# Calculated minimum direct gap and effective electron mass of crystals that contain oxygen

The table gives minimum direct gap and effective electron mass for 12 crystals that contain oxygen, calculated with WC in ABINIT 10.8.3. The structures used here were relaxed in advance at the PBE level.

| crystal | minimum direct gap (eV) | electron mass (mₑ) |
|---|---|---|
| SrTiO3 (Amm2) | 2.470 | 0.641 |
| BaTiO3 (Amm2) | 2.758 | 0.818 |
| SnO2 (P6_222) | 1.829 | 0.356 |
| TiO2 (P6_222) | 3.376 | 1.168 |
| NaSr3BiO6 (R-3c) | 1.877 | 0.434 |
| SrZrAl2O6 (R32) | 3.523 | 1.655 |
| HfSnO4 (P-42_1m) | 2.269 | 0.370 |
| GeSnO4 (P-42_1m) | 0.578 | 0.165 |
| HfGeO4 (P-4m2) | 0.897 | 0.230 |
| ZrSO (half-Heusler) | 1.503 | 0.457 |
| TiSiO4 (Cmmm) | 1.051 | 0.823 |
| CaTiO3 (Amm2) | 2.927 | 0.777 |

Of the crystals listed, SrZrAl2O6 has the largest effective electron mass (1.655 mₑ). The smallest belongs to GeSnO4 (0.165 mₑ). On the whole, the minimum direct gap is larger where the effective electron mass is larger. Not every pair follows the tendency. TiSiO4 has a larger effective electron mass than HfSnO4 (0.823 mₑ and 0.370 mₑ), but its minimum direct gap is smaller (1.051 eV and 2.269 eV).